Here we collect outward shift of the neighbours, maximum shift of a host atom and defect formation energy of 15 zinc vacancies in crystals that contain oxygen, each value calculated with PBEsol using VASP.

| crystal | crystal structure | defect | mean outward shift of neighbours (Å) | max. shift of a host atom (Å) | defect formation energy (eV) |
|---|---|---|---|---|---|
| ZnSb2O6 | P4_2/mnm | Zn vacancy, cell of 35 atoms | 0.02 | 0.08 | 6.78 |
| ZnCO3 | R-3c | Zn vacancy, cell of 39 atoms | 0.13 | 0.18 | 5.39 |
| Mg3Zn2O5 | C2/m | Zn vacancy, cell of 29 atoms | 0.13 | 0.16 | 4.70 |
| Mg2ZnO3 | Cc | Zn vacancy, cell of 35 atoms | 0.22 | 0.31 | 6.33 |
| Zn3BeO4 | I-42m | Zn vacancy (site 1 of 2), cell of 31 atoms | 0.22 | 0.22 | 4.97 |
| MgZn3O4 | I-42m | Zn vacancy (site 2 of 2), cell of 31 atoms | 0.28 | 0.28 | 5.68 |
| Ba2ZnMoO6 | Fm-3m | Zn vacancy, cell of 39 atoms | 0.05 | 0.07 | 5.87 |
| MgZnGe2O6 | R3 | Zn vacancy, cell of 39 atoms | 0.08 | 0.13 | 6.04 |
| Zn2CdO3 | P6_3mc | Zn vacancy (site 2 of 2), cell of 35 atoms | 0.34 | 0.39 | 5.27 |
| ZnO | I4/mmm | Zn vacancy, −0.8% biaxial strain in the (001) plane, cell of 31 atoms | 0.14 | 0.16 | 3.76 |
| MgZn5O6 | R3 | Zn vacancy (site 1 of 3), cell of 23 atoms | 0.21 | 0.22 | 5.74 |
| ZnSiO3 | R32 | Zn vacancy, cell of 39 atoms | 0.04 | 0.35 | 4.51 |
| Zn2SiO4 | I-42d | Zn vacancy, cell of 27 atoms | 0.10 | 0.12 | 6.43 |
| ZnAlInO4 | Imma | Zn vacancy, cell of 27 atoms | 0.14 | 0.22 | 6.07 |
| MgZn2CdO4 | P3m1 | Zn vacancy (site 1 of 2), cell of 31 atoms | 0.17 | 0.18 | 5.62 |

The maximum shift of a host atom spans from 0.07 Å for the Zn vacancy in Ba2ZnMoO6 to 0.39 Å for the Zn vacancy in Zn2CdO3. We see a general tendency for a larger outward shift of the neighbours to go with a larger maximum shift of a host atom. Not every pair follows the pattern. For the Zn vacancy in ZnO and the Zn vacancy in ZnSiO3, the outward shifts of the neighbours are 0.14 Å and 0.04 Å, so the Zn vacancy in ZnO has the larger outward shift of the neighbours, yet the maximum shifts of a host atom are 0.16 Å and 0.35 Å, and the maximum shift of a host atom of the Zn vacancy in ZnO is the smaller one. We treat the defects as neutral and take their energies for atoms exchanged with the pure elements.